**Computed mean nearest-neighbour distance and surface energy for films with (111) faces**

Calculated with PET-OMAD-S in UPET 0.3.1, the mean nearest-neighbour distance and surface energy of 15 films with (111) faces are collected in the table below.

```
crystal        crystal structure    film  mean nearest-neighbour distance (Å)  surface energy (J/m²)
Cu2O(111)                  Pn-3m  10.0 Å                                 1.82                   0.85
Ag2O(111)                  Pn-3m   8.1 Å                                 2.05                   0.56
NiSi2(111)              fluorite   9.4 Å                                 2.31                   1.16
CdF2(111)               fluorite  12.5 Å                                 2.33                   0.40
V(111)                       bcc   7.7 Å                                 2.37                   2.78
W(111)                       bcc   4.6 Å                                 2.50                   3.85
Cu3Pt(111)            Cu3Au type   6.5 Å                                 2.55                   1.66
Rh(111)                      fcc   4.4 Å                                 2.57                   2.11
Cs2SnCl6(111)              Fm-3m  17.9 Å                                 2.71                   0.05
Au(111)                      bcc   8.6 Å                                 2.72                   1.17
Pt(111)                      fcc  11.4 Å                                 2.76                   1.59
Ta3Cu(111)            Cu3Au type   7.0 Å                                 2.78                   2.43
LiAu3(111)            Cu3Au type  11.5 Å                                 2.79                   0.92
Al(111)                      fcc  13.8 Å                                 2.84                   0.95
MgAg3(111)            Cu3Au type   4.7 Å                                 2.87                   0.93
```

Among these crystals, W(111) has the highest surface energy, at 3.85 J/m², while Cs2SnCl6(111) has the lowest, at 0.05 J/m². The surface energy gives no clear indication of the mean nearest-neighbour distance here.